## Computed surface energy and mean nearest-neighbour distance for films with (010) faces that contain copper

Here we look at 13 films with (010) faces that contain copper. For each one, the surface energy and mean nearest-neighbour distance were computed with EAM, using LAMMPS, and the results are collected in the table.

| crystal | crystal structure | film | surface energy (J/m²) | mean nearest-neighbour distance (Å) |
|---|---|---|---|---|
| Al2CuAg2(010) | Immm | 7.8 Å | 1.12 | 2.7550 |
| CuAu(010) | C2/m | 13.7 Å | 1.45 | 2.6519 |
| Al2Cu(010) | Cmmm | 5.8 Å | 1.30 | 2.6057 |
| Cu3AgPt2(010) | Amm2 | 3.7 Å | 1.95 | 2.5951 |
| CoCuAg2(010) | C2/m | 4.0 Å | 1.38 | 2.5813 |
| TiCu2Mo(010) | Pmn2_1 | 9.6 Å | 1.35 | 2.5784 |
| NiCu5(010) | C2/m | 15.1 Å | 2.29 | 2.5314 |
| NiCu4Ag(010) | Cm | 7.4 Å | 1.46 | 2.5295 |
| AlCu3(010) | P2_1/m | 4.0 Å | 1.52 | 2.5096 |
| CoCu5Pt(010) | Cm | 6.5 Å | 2.12 | 2.4981 |
| CoNiCu(010) | Imm2 | 7.2 Å | 1.82 | 2.4969 |
| NiCu2Pt(010) | C2/m | 6.6 Å | 2.37 | 2.4962 |
| Co9Cu(010) | Amm2 | 6.3 Å | 2.31 | 2.4705 |

There is a tendency here, though not a strict law. A larger mean nearest-neighbour distance generally goes with a lower surface energy. The trend breaks for Cu3AgPt2(010) and NiCu4Ag(010): Cu3AgPt2(010) has a larger mean nearest-neighbour distance (2.5951 Å, against 2.5295 Å for NiCu4Ag(010)), but the surface energy of Cu3AgPt2(010) is higher, at 1.95 J/m² against 1.46 J/m². Averaged over the 3 crystals that contain platinum, the surface energy is 2.15 J/m², compared with 1.60 J/m² for the remaining crystals.